Maximum atomic spin moments of selected crystals of two elements

Calculated values of maximum atomic spin moments are tabulated for 18 crystals of two elements. The method is LDA and the program FLEUR MaX-R8.1. The geometries used here come from relaxations with r2SCAN. The mean atomic mass column is obtained from the formula, not from the calculations.

```
crystal             max. spin moment of an atom (μB)  mean atomic mass (u)
LaNi5 (P6/mmm)                                   0.2                  72.1
MnPt (P4/mmm)                                    3.4                 125.0
VO2 (rutile)                                     0.8                  27.6
V2O3 (R-3c)                                      0.9                  30.0
FeNi3 (Cu3Au type)                               2.8                  58.0
Al2Os (Immm)                                     0.0                  81.4
CoW (CsCl type)                                  1.0                 121.4
FeCo (CsCl type)                                 2.7                  57.4
Co2Ni (Cm)                                       1.6                  58.9
MnPd (P4/mmm)                                    3.6                  80.7
MnNi (P4/mmm)                                    2.9                  56.8
MnIr (P4/mmm)                                    2.2                 123.6
Fe3As (Cu3Au type)                               2.3                  60.6
CoMo (CsCl type)                                 1.2                  77.4
MnTe (zinc blende)                               4.4                  91.3
TiCo3 (Cu3Au type)                               0.0                  56.2
Ni2Rh7 (P-31m)                                   0.0                  93.1
LaCo5 (P6/mmm)                                   1.5                  72.3
```

No monotonic trend in the maximum atomic spin moment appears down the group in MnNi 2.9 μB, MnPd 3.6 μB, MnPt 3.4 μB. The mean atomic mass and the maximum atomic spin moment appear unrelated for these crystals.